The mean nearest-neighbour distance and band gap of 7 crystals that contain fluorine are listed in the table below. All values were calculated at the PBE level with VASP.

```
crystal	structure	mean nearest-neighbour distance (Å)	band gap (eV)
Li3CuF6	R-3	1.933	0.95
ZnCdPt2F12	P-1	1.993	1.98
K2NaWF6	Fm-3m	2.288	0.00
HfPb3F10	Pmmm	2.349	3.22
Li3AgF4	Im-3m	2.412	1.83
BaSrCa4F12	C2/m	2.419	6.81
BaSrCl2F2	Imma	2.768	5.68
```

Among the crystals considered, BaSrCa4F12 has the largest band gap, at 6.81 eV, while the smallest band gap, 0.00 eV, is obtained for K2NaWF6. A larger mean nearest-neighbour distance is generally accompanied by a larger band gap, although the trend is not strict. Contrary to this tendency, K2NaWF6 has a larger mean nearest-neighbour distance than Li3CuF6 (2.288 Å against 1.933 Å), while its band gap is smaller (0.00 eV against 0.95 eV). It is generally found that PBE gives band gaps below the measured values.